Computed maximum zone-centre phonon frequency without LO shift and density for crystals that contain gallium

For 9 crystals that contain gallium I calculated maximum zone-centre phonon frequency without LO shift and density with PET-OMAD-S. The runs were done in UPET, and the results are in the table. The mean atomic mass is not a calculated result. It follows directly from the formula.

| crystal | max. phonon at Γ, no LO shift (cm⁻¹) | density (g/cm³) | mean atomic mass (u) |
|---|---|---|---|
| YAl4GaN6 (P3m1) | 817.5 | 4.14 | 29 |
| YScGaN3 (Imm2) | 579.5 | 5.79 | 41 |
| CaGaGeH (P3m1) | 1177.5 | 4.50 | 46 |
| Y7GaN8 (P-6m2) | 717.7 | 5.16 | 50 |
| GaB2SbAs2 (I-4m2) | 613.2 | 5.63 | 60 |
| Ga4SbAsP2 (I-42m) | 330.8 | 4.93 | 67 |
| GaSb2P3 (I-4m2) | 346.1 | 4.57 | 68 |
| Ga5Te3S2 (I4/mmm) | 244.5 | 6.00 | 80 |
| GaTlS2 (I4/mcm) | 368.4 | 6.13 | 85 |

Of all entries, CaGaGeH has the highest maximum zone-centre phonon frequency without LO shift, at 1177.5 cm⁻¹. Ga5Te3S2 has the lowest, at 244.5 cm⁻¹. As mean atomic mass goes up, maximum zone-centre phonon frequency without LO shift mostly goes down: entries with a higher mean atomic mass usually show a lower maximum zone-centre phonon frequency without LO shift. The tendency breaks for Y7GaN8 and YScGaN3. Although the mean atomic mass of Y7GaN8 (50 u) is higher than that of YScGaN3 (41 u), the maximum zone-centre phonon frequency without LO shift of Y7GaN8 (717.7 cm⁻¹) is higher than that of YScGaN3 (579.5 cm⁻¹).